The table below lists the calculated density and Fermi velocity of 12 crystals of space group Cmmm, obtained with r2SCAN in the unnamed code.

<table>
<tr><th>crystal</th><th>density (g/cm³)</th><th>mean Fermi velocity (×10⁵ m/s)</th></tr>
<tr><td>TaRe</td><td>18.89</td><td>7.2</td></tr>
<tr><td>W3Mo</td><td>16.95</td><td>7.9</td></tr>
<tr><td>CuAu3</td><td>16.73</td><td>11.4</td></tr>
<tr><td>TiW3</td><td>15.60</td><td>4.9</td></tr>
<tr><td>HfMo2N</td><td>10.99</td><td>3.7</td></tr>
<tr><td>Hf2TiN</td><td>10.61</td><td>3.2</td></tr>
<tr><td>Cu3Ag</td><td>9.53</td><td>10.4</td></tr>
<tr><td>TiMo3</td><td>8.86</td><td>4.6</td></tr>
<tr><td>ZrNb</td><td>7.58</td><td>4.2</td></tr>
<tr><td>Ge3Sn</td><td>6.50</td><td>10.8</td></tr>
<tr><td>Al3Ag</td><td>4.80</td><td>11.0</td></tr>
<tr><td>Ba3Cu</td><td>3.64</td><td>2.2</td></tr>
</table>

Within this table, Fermi velocity and density show no clear relation. The density ranges from 3.64 g/cm³ for Ba3Cu up to 18.89 g/cm³ for TaRe.